Crystals of space group Fmmm: density and volume per atom

Each row of the table is one of 11 crystals of space group Fmmm. The columns give the density and volume per atom. All entries were obtained with LDA in VASP 6.6.1.

| crystal | density (g/cm³) | volume per atom (Å³) |
|---|---|---|
| Fe4Ni | 9.0 | 10.4 |
| C | 2.3 | 8.7 |
| MnCoNiW | 13.1 | 11.3 |
| InCdAg | 9.1 | 20.3 |
| TaW2 | 19.1 | 15.9 |
| In2TeS | 6.0 | 26.8 |
| CsCdI2Br | 5.4 | 35.8 |
| TaMo4 | 12.1 | 15.5 |
| LiAg3 | 8.9 | 15.3 |
| Y2Sc4AlInN8 | 5.5 | 11.6 |
| AgW2 | 16.9 | 15.6 |

In this table, the density does not follow the volume per atom in any clear way. To obtain the density, the mean atomic mass in u is divided by the volume per atom in Å³. Multiplying by 1.6605 gives g/cm³. No crystal in the table exceeds the density of TaW2, which is 19.1 g/cm³. None falls below that of C, which is 2.3 g/cm³. These calculations do not show whether every crystal here can be made. Some of them exist only on paper.